Crystals of space group R-3m: refractive index at 589 nm, refractive index at 193 nm, extinction coefficient at 589 nm and lattice parameter a

For 6 crystals of space group R-3m, I calculated the refractive index at 589 nm, refractive index at 193 nm, extinction coefficient at 589 nm and lattice parameter a with r2SCAN+D3(BJ) in VASP 6.6.1. The results are in the table below.

```
crystal   refractive index at 589 nm  refractive index at 193 nm  extinction coefficient at 589 nm   a (Å)
Bi2TeSe2                         6.1                       1.040                             2.945  4.2337
P                                4.6                       1.466                             3.944  3.4395
ZnCN2                            2.3                       1.998                             0.000  3.2224
ZnCdC2N4                         2.2                       2.008                             0.000  3.3716
CdCN2                            2.1                       1.984                             0.000  3.5364
TaS2                             1.7                       2.611                             1.929  3.3637
```

There is a general tendency for the refractive index at 193 nm to be lower where the refractive index at 589 nm is higher. An exception can be seen in ZnCN2, whose refractive index at 589 nm (2.3) is higher than that of CdCN2 (2.1), while its refractive index at 193 nm (1.998) is higher than that of CdCN2 (1.984).